## Minimum direct gap, formation energy, effective electron mass and effective hole mass of crystals of four elements

The minimum direct gap, formation energy, effective electron mass and effective hole mass shown below were not measured but calculated, with WC in SIESTA, for 12 crystals of four elements.

| crystal | structure | minimum direct gap (eV) | formation energy (eV/atom) | electron mass (mₑ) | hole mass (mₑ) |
|---|---|---|---|---|---|
| Y2ScAlO6 | C2/m | 4.20 | -3.593 | 0.917 | 1.03 |
| ZrTi2SnO8 | Imm2 | 1.64 | -2.866 | 0.665 | 1.92 |
| Sr3ZrTi2O9 | P-3m1 | 2.38 | -3.439 | 0.562 | 1.15 |
| Lu2ScAlO6 | C2/m | 3.80 | -3.522 | 0.549 | 1.19 |
| Y2SiGeO7 | Cm | 4.34 | -2.946 | 0.483 | 2.75 |
| ScZn2Al3O8 | R-3m | 3.67 | -2.905 | 0.346 | 1.35 |
| MgPb2Se2S | P3m1 | 0.73 | -0.866 | 0.243 | 0.20 |
| AlCdS2Cl | P2/m | 1.60 | -0.820 | 0.235 | 1.14 |
| MgZnCdS3 | P3m1 | 1.79 | -0.961 | 0.178 | 0.45 |
| Mg3HgSeS3 | P3m1 | 1.35 | -1.121 | 0.168 | 0.41 |
| MgZn2SeS2 | I-4m2 | 2.04 | -0.949 | 0.167 | 0.42 |
| Mg3Cd3Se5S | P3m1 | 1.27 | -0.922 | 0.142 | 0.41 |

As a rule of thumb for this table, a higher formation energy mostly comes with a smaller minimum direct gap, even if not every pair of crystals follows it. The comparison of Y2SiGeO7 with Lu2ScAlO6 goes against the trend. Although Y2SiGeO7 has the higher formation energy of the two, -2.946 eV/atom rather than -3.522 eV/atom, its minimum direct gap is larger: 4.34 eV against 3.80 eV. Looking only at the formation energy, we could hardly tell ZrTi2SnO8 (-2.866 eV/atom) from ScZn2Al3O8 (-2.905 eV/atom). Their minimum direct gap, on the other hand, is clearly different, with 1.64 eV and 3.67 eV.